### Table of crystals with the spinel structure with their computed volume per atom and density

For 11 crystals with the spinel structure we calculated the volume per atom and density with CHGNet 0.3.0 in the chgnet package, and the table collects the results. We didn't compute the mean atomic mass. It is set by the formula of each crystal.

```
crystal	mean atomic mass (u)	volume per atom (Å³)	density (g/cm³)
Ni2CuO4	34.99	10.0	5.8
AlFe2O4	28.95	10.5	4.6
GeFe2O4	35.47	11.1	5.3
MgFe2O4	28.57	11.1	4.3
CuRh2O4	47.62	11.4	6.9
MgRh2O4	42.02	11.6	6.0
Na2MoO4	29.42	14.1	3.5
Na2WO4	41.97	14.3	4.9
CaBi2O4	74.58	17.8	6.9
Cr2HgS4	61.83	19.7	5.2
Mn2ZnTe4	97.95	27.8	5.9
```

Of all the crystals here, Mn2ZnTe4 has the largest volume per atom, at 27.8 Å³, and Ni2CuO4 has the smallest, at 10.0 Å³. If you sort by volume per atom, the mean atomic mass tends to climb along with it. It is a tendency, not a strict rule. One pair that breaks the pattern is MgFe2O4 and Ni2CuO4. The volume per atom of MgFe2O4 is 11.1 Å³ and that of Ni2CuO4 is 10.0 Å³, yet the mean atomic mass of MgFe2O4, 28.57 u, is lower than the 34.99 u of Ni2CuO4. A quick split helps here: the 3 crystals that contain iron come to 10.9 Å³ in mean volume per atom, the others to 15.8 Å³.